### A table of mean nearest-neighbour distance and band gap for sheets that contain lead

In the following table, 11 sheets that contain lead are compared by their mean nearest-neighbour distance and band gap, each value calculated with LDA in CP2K 2026.2.

```
crystal,mean nearest-neighbour distance (Å),band gap (eV)
SnPbSeS2,2.6300,0.000
SnPbSe3,2.7332,0.000
Sn2Pb2Se5S,2.6958,0.000
CuPbO2,2.0092,0.000
GePbSe2S2,2.5029,0.000
Pb4SeS3,2.7234,0.749
GePb3Se4,2.7252,0.820
PbTe,2.9368,1.065
GePbS2,2.4664,1.299
PbS,2.6145,1.473
CdPbO2,2.2089,1.554
```

Taken on their own, the 3 crystals that contain tin give a mean band gap of 0.000 eV, against 0.870 eV for the rest. Comparing band gap with mean nearest-neighbour distance across the table reveals no clear pattern.